### Calculated density, formation energy and mean nearest-neighbour distance for crystals that contain silver

For 8 crystals that contain silver we have calculated the density, formation energy and mean nearest-neighbour distance with PBEsol, and the runs were done in VASP. The results are tabulated below.

```
crystal            structure  density (g/cm³)  formation energy (eV/atom)  mean nearest-neighbour distance (Å)
Rb3AgCl4               Pm-3m             3.38                      -1.474                                3.143
SrAg4BiSb                R3m             8.74                      -0.263                                2.902
Li4ZnAg2Si               R3m             4.87                      -0.255                                2.594
MgAgBi          half-Heusler             7.76                      -0.153                                2.872
Ni4CuAgSnSb            I-4m2             9.93                      -0.118                                2.558
Zn3Ag5                  Amm2             9.79                      -0.046                                2.765
TiCu2AgMo               I4mm             8.93                       0.155                                2.672
InCo3Cu3Ag3Pd2          P3m1             9.28                       0.194                                2.519
```

Where the mean nearest-neighbour distance is larger, the formation energy is mostly lower, though not in every case. Zn3Ag5 goes against this: its mean nearest-neighbour distance is larger than that of Li4ZnAg2Si (2.765 Å against 2.594 Å), yet its formation energy is higher (-0.046 eV/atom against -0.255 eV/atom). For mean nearest-neighbour distance, the extremes are Rb3AgCl4 at 3.143 Å and InCo3Cu3Ag3Pd2 at 2.519 Å, the former being the largest and the latter the smallest in the set. Not all of these crystals need exist outside calculations. Some are purely hypothetical, and these results say nothing about whether they can be made.